Outward shift of the neighbours, maximum shift of a host atom and defect formation energy of tin vacancies

Using UPET at the PET-MAD-S 1.6 level, we obtained the outward shift of the neighbours, maximum shift of a host atom and defect formation energy of 11 tin vacancies, as listed below.

\begin{tabular}{lrrrrr}
\hline
crystal & crystal structure & defect & mean outward shift of neighbours (Å) & max. shift of a host atom (Å) & defect formation energy (eV) \\
\hline
HfSnS4 & Imma & Sn vacancy, cell of 23 atoms & 0.34 & 0.838 & 4.58 \\
GeSnTeSe & R3m & Sn vacancy, cell of 27 atoms & 0.21 & 0.225 & 0.49 \\
Pt3Sn4 & R-3m & Sn vacancy (6-fold site), cell of 27 atoms & 0.09 & 0.126 & 2.31 \\
SnSe & rock salt & Sn vacancy, cell of 31 atoms & 0.04 & 0.069 & -0.21 \\
Sn3Te2Se & P-3m1 & Sn vacancy (next to 6 Te), cell of 23 atoms & 0.02 & 0.157 & 0.56 \\
NbSnS2 & P6\_3/mmc & Sn vacancy, cell of 31 atoms & -0.03 & 0.278 & 0.76 \\
Ag4SnBi & F-43m & Sn vacancy, cell of 23 atoms & -0.05 & 0.855 & 0.33 \\
Nb3Sn & Pm-3n & Sn vacancy, cell of 31 atoms & -0.07 & 0.067 & 4.31 \\
SnSb2Te4 & – & Sn vacancy, sheet, cell of 27 atoms & -0.07 & 0.388 & 0.51 \\
AgSnBi & R-3m & Sn vacancy, cell of 23 atoms & -0.20 & 0.362 & 1.51 \\
SiGe6Sn3 & R3m & Sn vacancy (site 3 of 3), cell of 29 atoms & -0.45 & 0.464 & 2.43 \\
\hline
\end{tabular}

At 0.34 Å, the outward shift of the neighbours of the Sn vacancy in HfSnS4 is the largest in the table. That of the Sn vacancy in SiGe6Sn3, −0.45 Å, is the smallest. For these crystals, knowing the outward shift of the neighbours gives little indication of the maximum shift of a host atom. All defects considered are neutral. Their energies are given for atoms exchanged with the pure elements.